We calculated the change in volume per atom and distance to the site's neighbours of 11 point defects in crystals that contain aluminium with MS2 in GPAW. The table reports the results.

| crystal | crystal structure | defect | change in volume (%) | mean distance to neighbours (Å) |
|---|---|---|---|---|
| Ti2AlN | P6_3/mmc | 25% Pb | 18.8 | 3.08 |
| TiAlNiRu | P4mm | 25% Sc | 1.8 | 2.80 |
| TiAl3CuPt | Amm2 | 25% Zn | 0.7 | 2.75 |
| Al2Cu | CdI2 type | 25% Zn | -2.8 | 2.72 |
| Al4CuPt3 | R3 | 25% Cd | 4.8 | 2.70 |
| LiAl | Fd-3m | 12.5% Zn | -2.1 | 2.66 |
| AlRh | CsCl type | Zn-doped, cell of 32 atoms | -0.1 | 2.60 |
| AlGa5Sb3P3 | P3m1 | 20% Ge | 0.9 | 2.50 |
| AlAs | wurtzite | 25% Ge | 1.5 | 2.46 |
| Al2PN | P3m1 | 25% Cd | 2.2 | 2.20 |
| Al5InN6 | P3m1 | 16.7% C | 2.9 | 2.01 |

In these data, the change in volume per atom and the distance to the site's neighbours appear unrelated. For the 3 crystals that contain nitrogen, the mean change in volume per atom is 8.0 %. It is 0.6 % for all other crystals.